Data set: crystals of three elements and their density and volume per atom

This exercise uses calculated data for 16 crystals of three elements. The table gives density and volume per atom, obtained with PBE in the unnamed code. The calculations do not produce the mean atomic mass. That value is fixed by the composition of each crystal.

| crystal | density (g/cm³) | mean atomic mass (u) | volume per atom (Å³) |
|---|---|---|---|
| Si4Sn15C (P1) | 5.21 | 95.25 | 30.35 |
| Al2GaP2 (P4/mmm) | 2.83 | 37.13 | 21.82 |
| HfMoTe6 (P3m1) | 6.94 | 130.00 | 31.10 |
| Sr4HfO (P6/mmm) | 4.45 | 90.83 | 33.91 |
| NaNb2O5 (P6/mmm) | 3.19 | 36.10 | 18.76 |
| Ca2Sn2N (P-3m1) | 4.63 | 66.32 | 23.79 |
| Mg3SnN2 (I4/mmm) | 2.49 | 36.61 | 24.38 |
| LiMg6Mo (R-3m) | 2.15 | 31.09 | 24.05 |
| YTaI6 (P4/mmm) | 4.36 | 128.91 | 49.08 |
| SrTiO3 (Cm) | 5.00 | 36.70 | 12.18 |
| Ti2CdSb3 (P-4m2) | 7.23 | 95.57 | 21.94 |
| BiSb2Se (P6/mmm) | 7.62 | 132.87 | 28.95 |
| GaB2As3 (I-4m2) | 5.21 | 52.68 | 16.81 |
| LuAlN2 (P4/mmm) | 8.30 | 57.49 | 11.50 |
| GaIn2P3 (P1) | 4.43 | 65.38 | 24.51 |
| YAl3N4 (I-42m) | 3.81 | 28.23 | 12.30 |

The mean atomic mass and the density go roughly hand in hand here. A higher mean atomic mass generally comes with a higher density. An example against the trend is YTaI6 compared with LuAlN2. With 128.91 u against 57.49 u, YTaI6 has the higher mean atomic mass. Its density, however, is lower: 4.36 g/cm³ against 8.30 g/cm³. The density of a crystal is its mean atomic mass divided by its volume per atom. For YTaI6 the mean atomic mass is the larger one. Its volume per atom, however, is 49.08 Å³, compared with 11.50 Å³ for LuAlN2. This larger volume makes YTaI6 the less dense of the two. Next, compare Sr4HfO with GaB2As3. This comparison also goes against the tendency. The mean atomic mass is 90.83 u for Sr4HfO and 52.68 u for GaB2As3, so the mean atomic mass of Sr4HfO is higher. The density is 4.45 g/cm³ for Sr4HfO and 5.21 g/cm³ for GaB2As3. Thus the density of Sr4HfO is lower than that of GaB2As3. Why is Sr4HfO less dense than GaB2As3? It is not because its atoms are lighter, since they are heavier. Its atoms simply occupy more space: 33.91 Å³ for Sr4HfO against 16.81 Å³ for GaB2As3. That difference in volume accounts for the lower density. Look at the column for the density. Its largest entry, 8.30 g/cm³, is that of LuAlN2. Its smallest entry, 2.15 g/cm³, is that of LiMg6Mo. For Mg3SnN2 and SrTiO3, the mean atomic mass is almost the same, at 36.61 u and 36.70 u. The density is clearly different. It is 2.49 g/cm³ for Mg3SnN2 and 5.00 g/cm³ for SrTiO3.

With PBE, calculated volumes are usually slightly too large. This makes the densities slightly too low.